Crystals that contain nickel, calculated density of states near the Fermi level, net spin moment per atom and mean nearest-neighbour distance

Listed below are 8 crystals that contain nickel together with their density of states near the Fermi level, net spin moment per atom and mean nearest-neighbour distance. All values were calculated with PBE using Quantum ESPRESSO.

```
crystal             DOS within 0.2 eV of the Fermi level (states/eV per atom)  net moment per atom (μB)  mean nearest-neighbour distance (Å)
Ni2Au (C2/m)                                                              1.5                      0.38                                 2.58
Fe3Co2Ni (P-3m1)                                                          1.2                      2.11                                 2.46
FeNi6Pt (Fm-3m)                                                           1.2                      0.87                                 2.55
Fe2Ni5Cu3 (P4/mmm)                                                        1.0                      0.80                                 2.45
TaFeNiPt (P4mm)                                                           0.9                      0.87                                 2.61
Fe2NiO3 (I4/mmm)                                                          0.8                      1.43                                 2.08
LiNiO2 (R-3m)                                                             0.6                      0.25                                 2.01
FeNiSi2O6 (R-3)                                                           0.5                      0.60                                 1.70
```

- The density of states near the Fermi level of Ni2Au, 1.5 states/eV per atom, is the highest value in the table. At the other end, 0.5 states/eV per atom is obtained for FeNiSi2O6.
- When the crystals are compared by density of states near the Fermi level, those with the higher values are mostly found to have a larger mean nearest-neighbour distance too.
- Fe3Co2Ni and TaFeNiPt go against this. Although the density of states near the Fermi level of Fe3Co2Ni (1.2 states/eV per atom) is higher than that of TaFeNiPt (0.9 states/eV per atom), a smaller mean nearest-neighbour distance is obtained for Fe3Co2Ni: 2.46 Å against 2.61 Å.
- Among the listed crystals, 3 contain oxygen. Their mean density of states near the Fermi level is 0.6 states/eV per atom, against 1.2 states/eV per atom for the others.